Computed density and mean nearest-neighbour distance of crystals that contain aluminium

We run UPET 0.3.1 with PET-MAD-S 1.6 on 9 crystals that contain aluminium and report their calculated density and mean nearest-neighbour distance in the table. The mean atomic mass does not come from the calculations but follows from the formula.

| crystal | density (g/cm³) | mean nearest-neighbour distance (Å) | mean atomic mass (u) |
|---|---|---|---|
| Sr5Al9 (R-3m) | 3.2 | 2.97 | 48.6 |
| AlAuTe2 (R3m) | 6.5 | 2.64 | 119.8 |
| Al2Cu (C2/m) | 4.6 | 2.61 | 39.2 |
| Al2Ru (P4/mmm) | 5.2 | 2.53 | 51.7 |
| AlIrMo6 (Pm-3) | 10.8 | 2.50 | 99.4 |
| Sc4AlN5 (Immm) | 4.3 | 2.16 | 27.7 |
| Sc4Al3N7 (R-3m) | 4.3 | 2.13 | 25.6 |
| AlGaO3 (R3c) | 5.3 | 1.88 | 28.9 |
| Al6MoO12 (R-3) | 4.3 | 1.86 | 23.7 |

- The mean nearest-neighbour distance reaches its maximum for Sr5Al9 (2.97 Å) and its minimum for Al6MoO12 (1.86 Å).
- Where the mean nearest-neighbour distance is larger, the mean atomic mass is usually higher too.
- An exception is Sr5Al9, whose mean nearest-neighbour distance of 2.97 Å is larger than that of AlIrMo6 (2.50 Å), while its mean atomic mass, 48.6 u, is lower than that of AlIrMo6, 99.4 u.
- The mean nearest-neighbour distance barely separates Al2Ru (2.53 Å) from AlIrMo6 (2.50 Å), yet their mean atomic mass differs clearly, at 51.7 u and 99.4 u.